Values of Young's modulus and elastic constant C33 were calculated for 20 crystals of space group R3m using PBEsol in GPAW 26.7.0 and are tabulated here. The column for mean atomic mass is derived from the formula of each crystal and involves no calculation.

```
crystal      Young's modulus (GPa)  C33 (GPa)  mean atomic mass (u)
BiSb                            56       47.8                 165.4
CdPbTeSe                        58       76.4                 131.5
Hg2SeS                          40       86.9                 128.1
SnPbTeS                         75       73.5                 121.4
MgPbTeSe                        68       79.7                 109.5
MgHgTeSe                        37       61.1                 107.9
MgTiNi2Bi2                     136      165.4                 101.3
InAlSb2                         64       92.1                  96.3
MnCdTeSe                        38       67.4                  93.5
Cs2TeBr3Cl3                     16       21.3                  82.2
TiTaC                          127      312.8                  80.3
AlInTeC                         75       97.5                  70.4
GaAlAs2                        102      140.7                  61.6
Ba2HF3                          64       86.7                  55.4
MnInCl3                         40       48.7                  55.2
K4ZnAsP                         22       44.1                  46.8
VCoNiSi3                       249      350.7                  42.1
Al2AsP                         108      152.8                  40.0
MgGeN2                         179      299.8                  31.2
B2PN                           438      617.9                  16.7
```

Ranked by elastic constant C33, the crystals largely follow the same ranking in Young's modulus, but the match is not exact. The tendency does not hold for Hg2SeS and SnPbTeS. Although Hg2SeS has a higher elastic constant C33 (86.9 GPa against 73.5 GPa), its Young's modulus is lower (40 GPa against 75 GPa).